Computed ionisation energy and electron affinity for a set of films that contain silicon

The following table contains calculated ionisation energy and electron affinity for 14 films that contain silicon. All calculations used PBE+D3(BJ) and were run in VASP 6.6.1. The structures employed here were taken from earlier relaxations performed with PBE.

| crystal | crystal structure | film | ionisation energy (eV) | electron affinity (eV) |
|---|---|---|---|---|
| SnSiO4(001) | P-42_1m | 11.9 Å | 5.27 | 5.2 |
| Si3C(11-20) | P3m1 | 6.8 Å | 4.69 | 4.5 |
| SiGe2C(11-20) | P3m1 | 3.6 Å | 4.40 | 4.4 |
| SiO2(110) | rutile | 9.0 Å | 7.74 | 4.2 |
| Si2GeSnC2(11-20) | P3m1 | 7.1 Å | 4.33 | 4.2 |
| Al8SiSnC4(11-20) | – | 7 Å, Sn at the surface | 4.13 | 4.1 |
| Si4SO7(110) | – | 12 Å, S at the surface | 7.11 | 4.0 |
| SnGeSiC(11-20) | P3m1 | 3.8 Å | 4.73 | 4.0 |
| Al8SiGeC4(11-20) | – | 7 Å, Ge at the surface | 4.17 | 3.9 |
| CaAl2SiPb(11-20) | P3m1 | 6.5 Å | 3.93 | 3.9 |
| Al4SiC2(11-20) | – | 7 Å, Si at the surface | 4.15 | 3.8 |
| MgSiO3(001) | C2/m | 11.1 Å | 6.07 | 3.5 |
| SiSn(100) | Pmma | 6.3 Å, H-capped | 4.71 | 3.4 |
| SiC(10-10) | wurtzite | 10.7 Å, H-capped | 4.95 | 2.2 |

SnSiO4(001) shows the largest electron affinity of all entries, 5.2 eV. At the other end of the range lies SiC(10-10), with 2.2 eV. Within this set, the ionisation energy shows no systematic dependence on the electron affinity.